Below are calculated volume per atom, minimum optical phonon frequency, maximum zone-centre phonon frequency without LO shift and shear modulus for 10 crystals of space group C2 that contain oxygen. Method: MACE-MPA-0, program: MACE.

| crystal | volume per atom (Å³) | min. optical phonon at Γ (cm⁻¹) | max. phonon at Γ, no LO shift (cm⁻¹) | shear modulus (GPa) |
|---|---|---|---|---|
| ScAlSi2O7 | 10.758 | 105 | 1053.26 | 74 |
| ScGaSi2O7 | 11.209 | 142 | 1086.18 | 68 |
| LuScTa2O8 | 11.677 | 101 | 791.16 | 63 |
| Si3CO8 | 12.335 | 54 | 1159.92 | 48 |
| LaYNb2O8 | 13.582 | 111 | 766.61 | 48 |
| Y3Ta2Al3O14 | 14.153 | 66 | 869.51 | 42 |
| Si2SnCO8 | 12.641 | 103 | 1107.69 | 30 |
| LuB3O6 | 12.560 | 119 | 1429.84 | 24 |
| ZrSi2GeO8 | 17.202 | 56 | 1003.68 | 17 |
| KInP2O7 | 16.823 | 34 | 1046.36 | 13 |

On the whole, volume per atom goes down as shear modulus goes up: where the shear modulus is higher, the volume per atom tends to be smaller. This does not hold for LaYNb2O8 and LuB3O6, though: the shear modulus of LaYNb2O8 is higher (48 GPa compared with 24 GPa), yet its volume per atom is larger than that of LuB3O6 (13.582 Å³ compared with 12.560 Å³). For the 3 crystals that contain scandium, the shear modulus averages 68 GPa. The others average 32 GPa. Of all the crystals here, KInP2O7 has the lowest shear modulus, 13 GPa, and ScAlSi2O7 the highest, 74 GPa.